### Density, band gap and volume per atom of crystals of space group P-4m2

These 10 crystals of space group P-4m2 are listed with their density, band gap and volume per atom, which we calculated with PBE in SIESTA. The formula alone gives the mean atomic mass. It does not depend on the calculations.

```
crystal     mean atomic mass (u)  density (g/cm³)  band gap (eV)  volume per atom (Å³)
AlGaBi2                      129              6.3            0.0                33.966
Hg2TeSe                      152              7.5            0.0                33.775
RbHfCuN2                      71              6.3            0.3                18.813
MoSiC2                        37              5.1            0.0                11.995
In2AsP                        84              4.9            0.0                28.325
Hf2Ni2SiPb                   118             10.9            0.5                18.007
In2AsN                        80              5.9            0.0                22.567
AlGa2AsN4                     37              4.9            0.0                12.707
In2SbAs                      107              5.3            0.0                33.430
GaInSb2                      107              5.3            0.0                33.709
```

The mean density is 5.2 g/cm³ for the 4 crystals that contain arsenic and 6.9 g/cm³ for all the others. Sort by mean atomic mass and the density mostly climbs along, though a few crystals step out of line. The trend fails for In2SbAs and RbHfCuN2. In2SbAs leads in mean atomic mass, 107 u to 71 u, and yet its density of 5.3 g/cm³ is lower than the 6.3 g/cm³ of RbHfCuN2. In2SbAs is less dense than RbHfCuN2 despite its heavier atoms because they take up more room, 33.430 Å³ per atom against 18.813 Å³. Density is mean atomic mass divided by volume per atom, so the larger volume explains it.

PBE tends to give slightly larger volumes than measured, so the densities here are likely slightly too low.